Listed here are 17 crystals of space group Pm that contain nitrogen together with their Young's modulus, formation energy and mean nearest-neighbour distance, each obtained from a PET-OMat-S calculation in UPET.

| crystal | Young's modulus (GPa) | formation energy (eV/atom) | mean nearest-neighbour distance (Å) |
|---|---|---|---|
| TaNbV2N4 | 551.60 | -1.157 | 2.11 |
| Ta3CrCN3 | 504.25 | -0.849 | 2.16 |
| Ta4Nb2CN5 | 426.09 | -1.016 | 2.10 |
| ZrHf3Nb2C3N3 | 375.16 | -1.278 | 2.24 |
| Hf2Nb2CN3 | 369.49 | -1.294 | 2.21 |
| HfTiN | 292.68 | -1.307 | 2.15 |
| Ta7NbC2N2 | 274.38 | -0.744 | 2.18 |
| Sc2Ga3InN6 | 209.58 | -0.576 | 2.16 |
| YAlGa2N4 | 172.22 | -0.908 | 1.96 |
| ScAlB2N4 | 156.25 | -1.048 | 1.60 |
| Si3Sn3N8 | 149.14 | -0.333 | 1.83 |
| AlIn2PN2 | 110.36 | -0.191 | 2.13 |
| AlGaAsN | 109.37 | -0.421 | 2.08 |
| HfSn2N4 | 102.63 | -0.346 | 2.05 |
| Al2Ga4As5N | 102.36 | -0.346 | 2.30 |
| GaIn3SbN3 | 84.35 | 0.099 | 2.09 |
| GaIn3As2N2 | 83.62 | 0.011 | 2.27 |

The formation energy and the Young's modulus tend to move in opposite directions: a higher formation energy usually comes with a lower Young's modulus. Ta3CrCN3 goes against this trend. Its formation energy is higher than that of HfTiN, -0.849 eV/atom against -1.307 eV/atom. Yet its Young's modulus is higher, 504.25 GPa against 292.68 GPa. Averaged over the 4 crystals that contain indium, the formation energy is -0.164 eV/atom, compared with -0.850 eV/atom for the rest. Whether each of these crystals can actually be made is not decided by such calculations, and some exist only on paper.